**Calculated elastic constant C11 and formation energy for crystals of space group P3m1 that contain sulfur**

The table below lists 11 crystals of space group P3m1 that contain sulfur. For each crystal it gives the elastic constant C11 and formation energy. All values were calculated with PET-OMat-S in UPET.

| crystal | C11 (GPa) | formation energy (eV/atom) |
|---|---|---|
| Zn5CdSe2S4 | 98.5 | -0.74 |
| MgSnPbS3 | 85.9 | -0.75 |
| MgCd2SeS2 | 77.2 | -0.87 |
| Zn3Cd3TeS5 | 77.1 | -0.63 |
| Be3Cd3TeS5 | 71.3 | -0.60 |
| Cd6TeS5 | 70.9 | -0.59 |
| Mg7CdTe2S6 | 70.9 | -1.15 |
| Cd2Hg2TeS3 | 62.2 | -0.32 |
| HgPbS2 | 49.0 | -0.24 |
| HgPbTeS | 45.6 | -0.15 |
| Pb8Te3Se4S | 42.4 | -0.41 |

The formation energy and the elastic constant C11 tend to move in opposite directions. Where the formation energy is higher, the elastic constant C11 is usually lower. A few crystals may not follow this. Not every crystal follows this trend. Compare Zn5CdSe2S4 with Mg7CdTe2S6. Zn5CdSe2S4 has the higher formation energy of the two, -0.74 eV/atom against -1.15 eV/atom. Yet its elastic constant C11 is higher, 98.5 GPa against 70.9 GPa. The formation energy is highest for HgPbTeS. Its value is -0.15 eV/atom. The formation energy is lowest for Mg7CdTe2S6. Its value is -1.15 eV/atom. Now split the table into two groups. 3 crystals contain mercury. Their mean formation energy is -0.24 eV/atom. The remaining crystals have a mean formation energy of -0.72 eV/atom.